# Crystals of space group P4/mmm and their calculated elastic constant C13, Poisson's ratio and shear modulus

For 9 crystals of space group P4/mmm, the elastic constant C13, Poisson's ratio and shear modulus were calculated with MACE-MPA-0, using MACE. The results are given in the table below.

| crystal | C13 (GPa) | Poisson's ratio | shear modulus (GPa) |
|---|---|---|---|
| Fe8Co7Ni | 163.5 | 0.289 | 100 |
| Fe9CoPd2 | 162.2 | 0.329 | 70 |
| ZrNbRu2 | 162.0 | 0.402 | 37 |
| Fe2PdRh | 145.9 | 0.320 | 66 |
| HfTaC2 | 145.6 | 0.216 | 231 |
| La3Al2CoO9 | 116.8 | 0.259 | 100 |
| Cs2TaNbO6 | 94.6 | 0.237 | 106 |
| GdTiSO2 | 64.0 | 0.359 | 41 |
| SrMgO2 | 55.5 | 0.220 | 70 |

The Poisson's ratio broadly runs against the shear modulus: where the shear modulus is higher, the Poisson's ratio is mostly lower. An exception is found in Fe8Co7Ni and SrMgO2: although the shear modulus of Fe8Co7Ni is higher (100 GPa against 70 GPa), its Poisson's ratio is higher than that of SrMgO2 (0.289 against 0.220). The highest shear modulus in the table belongs to HfTaC2, at 231 GPa, and the lowest to ZrNbRu2, at 37 GPa.